Notes on substitution energy, change in volume per atom and distance to the site's neighbours in point defects in crystals that contain copper

Table of substitution energy, change in volume per atom and distance to the site's neighbours, calculated with PBEsol in VASP, covering 12 point defects in crystals that contain copper.

| crystal | crystal structure | defect | substitution energy (eV) | change in volume (%) | mean distance to neighbours (Å) |
|---|---|---|---|---|---|
| Cu2ZnSnS4 | I-4 | Re-doped, cell of 32 atoms | 3.2 | 2.544 | 2.2278 |
| Na2TiCuS4 | P-6m2 | Nb-doped, cell of 32 atoms | 0.7 | 0.480 | 2.3380 |
| InCuSe2 | I-42d | Ir-doped, cell of 32 atoms | 2.5 | -2.136 | 2.4011 |
| AlCuGeSe4 | I-4 | Zn-doped, cell of 35 atoms | 1.2 | -0.514 | 2.4426 |
| Cu2HgSnS4 | I-42m | Au-doped, cell of 32 atoms | 0.6 | -1.082 | 2.4550 |
| CaCu2SnSe4 | I-4 | Zn-doped, cell of 32 atoms | -0.4 | 1.423 | 2.4734 |
| TiAlCu6 | Pmm2 | Si-doped, cell of 32 atoms | 0.6 | -0.423 | 2.5589 |
| CuPd | CsCl type | Mn-doped, cell of 32 atoms | -0.5 | 0.474 | 2.5784 |
| Cu2ZnSnSe4 | I-42m | In-doped, cell of 32 atoms | -0.4 | -0.214 | 2.5940 |
| TiAl4Cu | I4/mmm | Au-doped, cell of 24 atoms | -0.7 | 1.579 | 2.7043 |
| CuAuSb2 | P-3m1 | Pt-doped, cell of 36 atoms | -0.9 | 0.628 | 2.7587 |
| La2CuSi3 | P-6m2 | Sr-doped, cell of 24 atoms | 1.1 | 0.718 | 3.2181 |

There is a general tendency here for a higher substitution energy to go with a smaller distance to the site's neighbours. Compare Sr-doped La2CuSi3 with Zn-doped CaCu2SnSe4: Sr-doped La2CuSi3 has the higher substitution energy (1.1 eV against -0.4 eV) but the larger distance to the site's neighbours (3.2181 Å against 2.4734 Å). Re-doped Cu2ZnSnS4 has the highest substitution energy, at 3.2 eV. Pt-doped CuAuSb2 has the lowest, at -0.9 eV. Averaged over the 3 crystals that contain sulfur, the substitution energy is 1.5 eV. The remaining crystals average 0.3 eV.

Note on defects: neutral, and energies for atoms swapped with the pure elements.